## Computed band gap and electron affinity across films with (10-10) faces

The following table gathers 9 films with (10-10) faces, together with their band gap and electron affinity as calculated at the PBE level in the unnamed code.

```
crystal             crystal structure                     film  band gap (eV)  electron affinity (eV)
SiGe(10-10)                      R-3m          3.4 Å, H-capped           2.26                    2.96
V2Tl4O7(10-10)                  P-3m1                   15.8 Å           2.71                    3.03
Ge(10-10)                         R-3          3.6 Å, H-capped           2.07                    3.24
AlAs(10-10)                  wurtzite                    6.9 Å           1.62                    3.77
AlGa5N6(10-10)                   P31m                    9.6 Å           1.90                    3.99
MgZn3CdGeO6(10-10)                  –  10 Å, Ge at the surface           1.42                    4.22
CdTe(10-10)                  wurtzite                   16.1 Å           1.08                    4.22
Al6As5P(10-10)                   P31m                    6.0 Å           1.04                    4.45
CdS(10-10)                   wurtzite                   14.6 Å           1.36                    4.60
```

Of all the crystals here, CdS(10-10) has the largest electron affinity (4.60 eV), while SiGe(10-10) has the smallest (2.96 eV). There is a general tendency in the table for the band gap to decrease as the electron affinity increases. Not every pair follows the trend. Compare V2Tl4O7(10-10) and SiGe(10-10): the electron affinity is 3.03 eV for V2Tl4O7(10-10) and 2.96 eV for SiGe(10-10), while the band gap is 2.71 eV and 2.26 eV, so here the band gap is larger for the crystal whose electron affinity is larger. For the 3 crystals in the table that contain cadmium, the electron affinity averages 4.35 eV. The other crystals have a mean electron affinity of 3.57 eV.